# Table of density, lattice parameter a and elastic constant C33 for crystals of space group P4/mmm that contain iodine

We calculated the density, lattice parameter a and elastic constant C33 of 6 crystals of space group P4/mmm that contain iodine with PET-OMat-S+D3(BJ), using UPET, and collected the results in the table below.

```
crystal,density (g/cm³),a (Å),C33 (GPa)
CsRbSn2I6,4.26,6.189,43
CsRbCa2I6,3.88,6.098,39
Rb2ICl,3.83,4.162,35
RbKIBr,3.24,4.907,32
Na3HI2,2.92,4.272,23
K3HI2,2.48,4.757,16
```

Of all the crystals listed, CsRbSn2I6 has the highest elastic constant C33 at 43 GPa, while K3HI2 has the lowest at 16 GPa. The elastic constant C33 and the density put the crystals in exactly the same order.